Calculations with PBEsol in the unnamed plane-wave code provided the lattice thermal conductivity at 300 K and mean nearest-neighbour distance of 14 crystals that contain copper, which are listed in the table below.

| crystal | structure | lattice thermal conductivity at 300 K (W/(m K)) | mean nearest-neighbour distance (Å) |
|---|---|---|---|
| CuBSe2 | I-42d | 8.58 | 2.1488 |
| ZnCu2PbS4 | I-4 | 6.89 | 2.3130 |
| Cu2ZnSnSe4 | I-4 | 7.55 | 2.4184 |
| InCuTe2 | P-4m2 | 9.07 | 2.6220 |
| ZnCu2GeTe4 | I-4 | 10.44 | 2.5559 |
| ZnCu2SiS4 | I-4 | 8.52 | 2.2045 |
| In2CuAsSe2 | I-4m2 | 7.51 | 2.5105 |
| ZnCu2GeS4 | I-4 | 11.29 | 2.2666 |
| Cu2HgSnS4 | I-42m | 2.61 | 2.3333 |
| ZnCu2GeSe4 | I-4 | 7.40 | 2.3864 |
| AlCuSeS | I2_12_12_1 | 6.04 | 2.3025 |
| CuInS2 | R3m | 5.01 | 2.3281 |
| Cu2GeS3 | Imm2 | 9.48 | 2.2419 |
| AlCuSe2 | I-42d | 6.58 | 2.3953 |

With 11.29 W/(m K), the lattice thermal conductivity at 300 K of ZnCu2GeS4 is the highest in the table. That of Cu2HgSnS4, 2.61 W/(m K), is the lowest. Knowing the lattice thermal conductivity at 300 K of a crystal in this table gives no clear indication of its mean nearest-neighbour distance.

When one element is exchanged for the next member further down its group, as in ZnCu2GeS4 11.29 W/(m K), ZnCu2GeSe4 7.40 W/(m K), ZnCu2GeTe4 10.44 W/(m K), the lattice thermal conductivity at 300 K changes direction along the way. A mean lattice thermal conductivity at 300 K of 9.65 W/(m K) is found for the 4 crystals that contain germanium, compared with 6.84 W/(m K) for the rest.